Below are the band gap and mean nearest-neighbour distance for 8 crystals of space group R-3, calculated with RPBE as implemented in SIESTA.

<table>
<tr><th>crystal</th><th>band gap (eV)</th><th>mean nearest-neighbour distance (Å)</th></tr>
<tr><td>CaPdCl6</td><td>0.97</td><td>2.44</td></tr>
<tr><td>SnSb7</td><td>0.00</td><td>3.03</td></tr>
<tr><td>NaTaO3</td><td>4.64</td><td>2.03</td></tr>
<tr><td>KTaO3</td><td>4.48</td><td>2.10</td></tr>
<tr><td>LiTaO3</td><td>4.46</td><td>1.98</td></tr>
<tr><td>CaPdF6</td><td>1.88</td><td>2.00</td></tr>
<tr><td>Si</td><td>0.00</td><td>2.38</td></tr>
<tr><td>Al2O3</td><td>5.52</td><td>1.87</td></tr>
</table>

The mean nearest-neighbour distance and the band gap broadly run against each other here: where the first is larger, the second is usually smaller. One pair that goes against the trend is NaTaO3 and LiTaO3. The mean nearest-neighbour distance is 2.03 Å for NaTaO3 and 1.98 Å for LiTaO3, while the band gap is 4.64 eV and 4.46 eV, so the band gap of NaTaO3 is larger despite its larger mean nearest-neighbour distance. Going down the group in the series LiTaO3 1.98 Å, NaTaO3 2.03 Å, KTaO3 2.10 Å, the mean nearest-neighbour distance rises at every step.